### Computed mean nearest-neighbour distance and work function for films with (11-20) faces that contain carbon

Here are the calculated mean nearest-neighbour distance and work function of 10 films with (11-20) faces that contain carbon. Method: PBE, run in GPAW 26.7.0.

| crystal | crystal structure | film | mean nearest-neighbour distance (Å) | work function (eV) |
|---|---|---|---|---|
| Y2C(11-20) | R-3m | 3.6 Å | 2.2282 | 2.6 |
| ZrNbC2(11-20) | R-3m | 6.5 Å | 2.1161 | 3.5 |
| Ta3V2C5(11-20) | – | 8 Å, V at the surface | 2.0987 | 4.0 |
| TaNbC2(11-20) | P-6m2 | 9.3 Å | 2.0961 | 4.1 |
| Al2CS(11-20) | R-3m | 4.8 Å | 2.0440 | 4.0 |
| SiPbC2(11-20) | P3m1 | 8.6 Å | 2.0063 | 4.7 |
| Si2Ge3C3(11-20) | P3m1 | 4.9 Å | 1.9040 | 4.5 |
| MoSiC2(11-20) | P6_3mc | 6.2 Å | 1.8907 | 4.7 |
| GeSiC2(11-20) | R3m | 9.5 Å | 1.7215 | 4.6 |
| SiC2(11-20) | P3m1 | 7.4 Å | 1.6712 | 4.8 |

The work function is largest for SiC2(11-20), with 4.8 eV, and smallest for Y2C(11-20), with 2.6 eV. Where the mean nearest-neighbour distance is larger, the work function is usually smaller. Not all crystals follow this. SiPbC2(11-20) has a larger mean nearest-neighbour distance than GeSiC2(11-20), 2.0063 Å against 1.7215 Å. Its work function, 4.7 eV, is still larger than the 4.6 eV of GeSiC2(11-20). The 5 crystals that contain silicon have a mean work function of 4.7 eV. For the others, the mean is 3.6 eV.